This table gathers defect formation energy and maximum shift of a host atom for 10 point defects in crystals that contain oxygen. All of them came from SevenNet-l3i5+D3(BJ) calculations run in SevenNet.

| crystal | crystal structure | defect | defect formation energy (eV) | max. shift of a host atom (Å) |
|---|---|---|---|---|
| YNbGe2O8 | I-4 | Ge vacancy (site 1 of 2), cell of 23 atoms | 10.2 | 0.200 |
| CdO | P4_2/mnm | O interstitial, cell of 33 atoms | 0.8 | 0.839 |
| Ta3NbO10 | P1 | Ta vacancy (site 1 of 3), cell of 27 atoms | 13.5 | 1.680 |
| SiGeN2O | Cm | O vacancy (next to 2 Si), cell of 29 atoms | 6.1 | 0.266 |
| Si2SnO6 | C2/c | Sn vacancy, cell of 35 atoms | 11.5 | 0.516 |
| Mg3ZnO4 | Pm-3m | H interstitial, cell of 33 atoms | 2.9 | 0.329 |
| SnSiO4 | C222_1 | O vacancy (site 2 of 2), cell of 23 atoms | 3.8 | 0.472 |
| LaSc2BiO6 | R3 | Sc vacancy (site 2 of 2), cell of 29 atoms | 10.9 | 0.438 |
| Mg2ZrO4 | Imma | O vacancy (next to 2 Mg and 2 Zr), cell of 27 atoms | 7.2 | 0.293 |
| KNbO3 | Amm2 | K vacancy, cell of 29 atoms | 4.7 | 0.039 |

The highest defect formation energy belonged to the Ta vacancy in Ta3NbO10 (13.5 eV), the lowest to the O interstitial in CdO (0.8 eV). Across these crystals, the maximum shift of a host atom and the defect formation energy appeared to vary independently. Here the defects were neutral. Atoms added or removed were exchanged with the pure elements, and the energies reflect that.